### On the maximum atomic spin moments of crystals that contain scandium

Calculated values of the maximum atomic spin moments are given below for 8 crystals that contain scandium. They were obtained with r2SCAN, using VASP 6.6.1. All calculations were performed on structures that had been relaxed with PBE+U beforehand. The mean atomic mass given in the table is not a result of the calculations but follows directly from the formula.

```
crystal     structure  max. spin moment of an atom (μB)  mean atomic mass (u)
ScMn3B4O12        R32                               3.9                  22.2
NaScVO4        Pmc2_1                               1.0                  26.1
KScV2F10         Pmma                               1.9                  26.9
ScV2InO8        P-3m1                               0.0                  32.5
Sr2ScVO6       P2_1/c                               0.0                  36.7
ScMnAgO4       Pmc2_1                               3.0                  38.8
ScNi2BiO6          C2                               1.6                  46.7
Ba2ScCoO5        Imma                               2.8                  50.9
```

When the entries are compared, no systematic connection is found between the mean atomic mass and the maximum atomic spin moment. The mean maximum atomic spin moment is 0.7 μB among the 4 crystals that contain vanadium and 2.8 μB among the remaining ones. The calculations do not establish that every one of these crystals can be made, and a number of them exist only on paper.